### Table of density of states near the Fermi level and work function: films that contain nitrogen

Each row below is one of 12 films that contain nitrogen, with its density of states near the Fermi level and work function as calculated by GPAW using PBE.

```
crystal,crystal structure,film,DOS within 0.2 eV of the Fermi level (states/eV per atom),work function (eV)
Ba2N(11-20),R-3m,10.1 Å,0.4,2.1
Hf4N3(100),I4/mmm,11.3 Å,0.5,2.8
HfNbCN(110),P4/mmm,4.5 Å,0.5,2.9
TiN(110),rock salt,4.5 Å,0.6,3.2
Ti2N(110),I4_1/amd,5.9 Å,1.0,3.3
ZrHfN(010),Cmmm,7.7 Å,0.7,3.3
ZrTiN(010),Cmmm,11.5 Å,0.9,3.3
Nb4CN2(100),I4/mmm,8.9 Å,0.5,3.3
InW2N3(10-10),–,"8 Å, In at the surface",0.4,3.7
TaNbN2(10-10),P-3m1,7.6 Å,0.5,4.2
AlWCN(11-20),P3m1,6.2 Å,0.3,4.3
VWCN(11-20),R3m,6.1 Å,0.5,4.3
```

Knowing the density of states near the Fermi level of a crystal here tells you little about its work function. The 3 crystals that contain tungsten have a mean work function of 4.1 eV. The others average 3.2 eV.